### Calculated minimum optical phonon frequency, elastic constant C11, mean nearest-neighbour distance and density for crystals of space group P3m1 that contain sulfur

The data set contains 9 crystals of space group P3m1 that contain sulfur. For each, the minimum optical phonon frequency, elastic constant C11, mean nearest-neighbour distance and density were calculated with PET-OMAD-S, using UPET 0.3.1.

```
crystal     min. optical phonon at Γ (cm⁻¹)  C11 (GPa)  mean nearest-neighbour distance (Å)  density (g/cm³)
MgHg3Te2S2                               16       63.5                                2.607             6.76
MgCd3Te2S2                               25       66.9                                2.594             4.93
Cd2HgTeS2                                22       74.0                                2.573             6.14
Zn3Hg3Se5S                               15       75.3                                2.494             6.81
Ba2NiPtS6                                29       80.7                                2.490             5.52
MgZn3Te2S2                               35       87.3                                2.462             4.60
Zn2Hg2SeS3                               21       82.8                                2.417             6.41
CuAsS2                                   24      126.2                                2.300             4.76
CdCu3Se2S2                               30       81.2                                2.291             5.50
```

In general, a higher minimum optical phonon frequency is accompanied by a lower density, with some exceptions. The tendency does not hold for Ba2NiPtS6 and CuAsS2. Although the minimum optical phonon frequency of Ba2NiPtS6 is higher (29 cm⁻¹ compared with 24 cm⁻¹), its density, 5.52 g/cm³, is higher than that of CuAsS2, 4.76 g/cm³. Values of the minimum optical phonon frequency lie between 15 cm⁻¹, for Zn3Hg3Se5S, and 35 cm⁻¹, for MgZn3Te2S2. Users should be aware that some crystals in this set exist only on paper, and that calculations of this kind do not show whether every crystal can be made.